**Results for maximum shift of a host atom, defect formation energy, outward shift of the neighbours and density of states near the Fermi level of point defects in crystals that contain ruthenium**

For 6 point defects in crystals that contain ruthenium, the maximum shift of a host atom, defect formation energy, outward shift of the neighbours and density of states near the Fermi level were calculated with LDA in Quantum ESPRESSO 7.5, and the results are collected in the following table.

```json
[
  {"crystal": "Ru", "crystal structure": "fcc", "defect": "Ru vacancy, cell of 26 atoms", "max. shift of a host atom (Å)": 0.025, "defect formation energy (eV)": 2.826, "mean outward shift of neighbours (Å)": 0.03, "DOS within 0.4 eV of the Fermi level (states/eV per atom)": 1.024},
  {"crystal": "TiIrRu2O8", "crystal structure": "Cmm2", "defect": "Ru vacancy (site 1 of 2), cell of 23 atoms", "max. shift of a host atom (Å)": 0.201, "defect formation energy (eV)": 4.180, "mean outward shift of neighbours (Å)": 0.14, "DOS within 0.4 eV of the Fermi level (states/eV per atom)": 0.602},
  {"crystal": "Al4Ni2AgRu", "crystal structure": "P4/mmm", "defect": "Ni vacancy (site 1 of 2), cell of 31 atoms", "max. shift of a host atom (Å)": 0.085, "defect formation energy (eV)": 1.184, "mean outward shift of neighbours (Å)": -0.01, "DOS within 0.4 eV of the Fermi level (states/eV per atom)": 0.431},
  {"crystal": "IrRu", "crystal structure": "WC type", "defect": "Ir vacancy, cell of 35 atoms", "max. shift of a host atom (Å)": 0.053, "defect formation energy (eV)": 2.369, "mean outward shift of neighbours (Å)": -0.04, "DOS within 0.4 eV of the Fermi level (states/eV per atom)": 0.932},
  {"crystal": "Al2Cu3Ru3", "crystal structure": "R-3m", "defect": "Ru-on-Cu antisite (next to 2 Cu and 6 Ru), cell of 32 atoms", "max. shift of a host atom (Å)": 0.111, "defect formation energy (eV)": 0.627, "mean outward shift of neighbours (Å)": 0.04, "DOS within 0.4 eV of the Fermi level (states/eV per atom)": 0.708},
  {"crystal": "LaRu2", "crystal structure": "cubic Laves", "defect": "Ru vacancy, cell of 23 atoms", "max. shift of a host atom (Å)": 0.107, "defect formation energy (eV)": 1.056, "mean outward shift of neighbours (Å)": 0.06, "DOS within 0.4 eV of the Fermi level (states/eV per atom)": 1.316}
]
```

The maximum shift of a host atom and the outward shift of the neighbours are broadly related in the same sense, a larger maximum shift of a host atom usually going with a larger outward shift of the neighbours. The tendency does not hold for the Ni vacancy in Al4Ni2AgRu and the Ru vacancy in Ru. Here the Ni vacancy in Al4Ni2AgRu has the larger maximum shift of a host atom (0.085 Å, against 0.025 Å for the Ru vacancy in Ru), but its outward shift of the neighbours, −0.01 Å, is smaller than the 0.03 Å found for the Ru vacancy in Ru. The largest outward shift of the neighbours in the table is found for the Ru vacancy in TiIrRu2O8 (0.14 Å), and the smallest outward shift of the neighbours for the Ir vacancy in IrRu (−0.04 Å).

Only neutral defects are considered, and the atoms added or removed are exchanged with the pure elements.